For this exercise I calculated the density of states near the Fermi level and work function of 11 films that contain zirconium with LDA, running CP2K, and collected the results in the table below.

| crystal | crystal structure | film | DOS within 0.2 eV of the Fermi level (states/eV per atom) | work function (eV) |
|---|---|---|---|---|
| ZrAlC2(110) | P4/mmm | 6.8 Å | 0.550 | 4.6 |
| Zr5Ga9Cd6(100) | – | 10 Å, Cd at the surface | 0.640 | 4.4 |
| ZrTe(010) | Pnma | 3.7 Å | 1.101 | 4.2 |
| ZrB12(001) | Fm-3m | 3.7 Å | 0.446 | 6.2 |
| ZrTiSi3Ge(100) | C2 | 8.7 Å | 0.481 | 4.3 |
| ZrGe(100) | NiAs type | 5.6 Å | 1.067 | 4.2 |
| ZrTiSi2(010) | Pmc2_1 | 10.2 Å | 0.693 | 4.0 |
| ZrTiN(100) | Pmn2_1 | 4.8 Å | 1.003 | 3.6 |
| ZrGa3(100) | – | 10 Å, Ga at the surface | 0.581 | 4.4 |
| Zr5Ga9Si6(100) | – | 10 Å, Si at the surface | 0.287 | 4.6 |
| ZrH(101) | P4_2/mmc | 8.1 Å | 0.824 | 4.4 |

Crystals with a higher density of states near the Fermi level mostly have a smaller work function. Not every pair fits. The work function of Zr5Ga9Cd6(100) is larger than that of ZrTiSi3Ge(100) (4.4 eV against 4.3 eV), although the density of states near the Fermi level of Zr5Ga9Cd6(100) is higher (0.640 states/eV per atom against 0.481 states/eV per atom).